### Calculated electron affinity and band gap of films with (11-20) faces

The following table gives 11 films with (11-20) faces together with their electron affinity and band gap, as obtained from PBEsol calculations run in VASP. Keep in mind that a different method, LDA, was used to relax the crystal structures before these calculations were done.

```
crystal             crystal structure             film  electron affinity (eV)  band gap (eV)
MgSiO3(11-20)                     R-3            4.7 Å                   2.755           3.90
Si3Ge(11-20)                     P3m1  3.8 Å, H-capped                   2.707           2.87
Zn3Cd2Se2S3(11-20)                R3m            7.9 Å                   3.881           2.10
Ba2PCl(11-20)                    R-3m            4.6 Å                   1.613           1.32
Si2Ge3Sn(11-20)                  P3m1  8.0 Å, H-capped                   3.396           1.09
Hg2TeSe(11-20)                   P3m1            6.6 Å                   4.186           1.09
AlInSbAs(11-20)                  P3m1            8.5 Å                   3.964           1.00
Al2GaP3(11-20)                   P3m1            9.6 Å                   4.696           0.87
GaInN2(11-20)                    P3m1            5.0 Å                   4.633           0.64
Al2SbAs(11-20)                    R3m           14.6 Å                   4.516           0.41
AlB3As2P2(11-20)                  R3m            8.5 Å                   4.801           0.32
```

The electron affinity runs against the band gap here. In most pairs of crystals, the one with the larger band gap has the smaller electron affinity. Look at MgSiO3(11-20) and Ba2PCl(11-20) to see that the rule is not strict: MgSiO3(11-20) has a larger band gap (3.90 eV against 1.32 eV), but a larger electron affinity (2.755 eV against 1.613 eV). Of all the crystals in the table, MgSiO3(11-20) has the largest band gap, at 3.90 eV, and AlB3As2P2(11-20) the smallest band gap, at 0.32 eV. Taking the mean band gap of the 3 crystals that contain silicon gives 2.62 eV, and the same mean for all the others gives 0.97 eV.